Each row of the table is one of 6 crystals of space group P6_3/mmc, with its Grüneisen parameter, elastic constant C33 and linear thermal expansion coefficient at 300 K as obtained from PBEsol calculations in VASP 6.6.1.

| crystal | Grüneisen parameter at 300 K | C33 (GPa) | linear thermal expansion at 300 K (×10⁻⁶/K) |
|---|---|---|---|
| KZnAs | 1.234 | 42 | 21 |
| BaLiSb | 1.064 | 45 | 14 |
| Li3As | 1.063 | 95 | 22 |
| ZrOs2 | 2.201 | 424 | 6 |
| GaAuO2 | 1.430 | 459 | 8 |
| AlAgO2 | 1.303 | 499 | 7 |

- Of the crystals in the table, AlAgO2 has the highest elastic constant C33, at 499 GPa, and KZnAs has the lowest, at 42 GPa.
- Across most of the table, the crystals with a higher elastic constant C33 are the ones with a smaller linear thermal expansion coefficient at 300 K.
- This does not hold for Li3As and KZnAs. Although Li3As has the higher elastic constant C33 of the two (95 GPa against 42 GPa), its linear thermal expansion coefficient at 300 K is larger, at 22 ×10⁻⁶/K against 21 ×10⁻⁶/K.